# Arsenic-doped crystals: change in volume per atom and substitution energy

Here are change in volume per atom and substitution energy for 10 arsenic-doped crystals. All values come from PBE calculations run in VASP 6.6.1.

```
crystal,crystal structure,defect,change in volume (%),substitution energy (eV)
SiGe3,P3m1,"As-doped, cell of 36 atoms",0.9,0.3
InAlN2,Cm,"As-doped, cell of 32 atoms",4.6,2.6
Si7Ge3,R3m,"As-doped, cell of 30 atoms",-0.1,0.5
Co3RhSi4,R3,"As-doped, cell of 32 atoms",1.0,1.4
AlIn5N6,P3m1,"As-doped, cell of 36 atoms",3.7,1.1
Ga2InSb3,P3m1,"As-doped, cell of 24 atoms",-1.7,-0.1
Cu2H2SO,Pm,"As-doped, +0.8% biaxial strain in the (001) plane, cell of 24 atoms",1.2,0.8
Mo3Sb7,Im-3m,"As-doped, cell of 40 atoms",-0.8,-0.1
Si3C,R3m,"As-doped, cell of 28 atoms",3.3,1.0
Y2O3,P-3m1,"As-doped, +1% biaxial strain in the (0001) plane, cell of 30 atoms",3.6,6.5
```

On the whole, crystals with a larger change in volume per atom also have a higher substitution energy, though not every pair follows this. Not every pair follows it. For As-doped Si3C the change in volume per atom is 3.3 % and for As-doped Co3RhSi4 it is 1.0 %, but the substitution energy of As-doped Si3C (1.0 eV) is lower than that of As-doped Co3RhSi4 (1.4 eV). As-doped InAlN2 comes out with the largest change in volume per atom, 4.6 %. The smallest change in volume per atom belongs to As-doped Ga2InSb3, at -1.7 %. For the record: neutral defects only, and the energies assume atoms are exchanged with the pure elements.